I calculated the maximum atomic spin moment, maximum shift of a host atom and outward shift of the neighbours of 11 point defects in crystals that contain manganese with PBEsol in the unnamed code, and the table below lists the results.

| crystal | crystal structure | defect | max. spin moment of an atom (μB) | max. shift of a host atom (Å) | mean outward shift of neighbours (Å) |
|---|---|---|---|---|---|
| MnSe2 | Pa-3 | Mn vacancy, cell of 23 atoms | 1.347 | 0.070 | 0.07 |
| CeMn2Ge2 | I4/mmm | Ce-on-Mn antisite, cell of 25 atoms | 1.983 | 0.300 | 0.30 |
| MnAl2Ni | P4/mmm | Mn-on-Ni antisite, cell of 32 atoms | 2.138 | 0.038 | 0.04 |
| MnFe6Co | Amm2 | Mn vacancy, cell of 31 atoms | 2.338 | 0.084 | -0.05 |
| Y2Mn2O7 | Fd-3m | Y vacancy, cell of 43 atoms | 2.408 | 0.249 | -0.07 |
| MnFe2Ni5 | C222 | Fe vacancy, cell of 31 atoms | 3.024 | 0.172 | -0.03 |
| Mn2Ni5Pt | P4/mmm | Pt vacancy, cell of 31 atoms | 3.190 | 0.097 | -0.06 |
| LiMnAs | P4/nmm | Mn vacancy, cell of 23 atoms | 3.349 | 0.110 | -0.07 |
| MnHO2 | P2_1/c | O vacancy (3-fold site), cell of 31 atoms | 3.453 | 0.452 | 0.45 |
| MnPd2 | Pnma | Mn-on-Pd antisite (site 1 of 2), cell of 24 atoms | 3.732 | 0.111 | -0.01 |
| MnNiF4 | Cmmm | Mn-on-Ni antisite, cell of 24 atoms | 4.038 | 0.086 | 0.06 |

There is no clear tendency linking the outward shift of the neighbours to the maximum shift of a host atom among these crystals.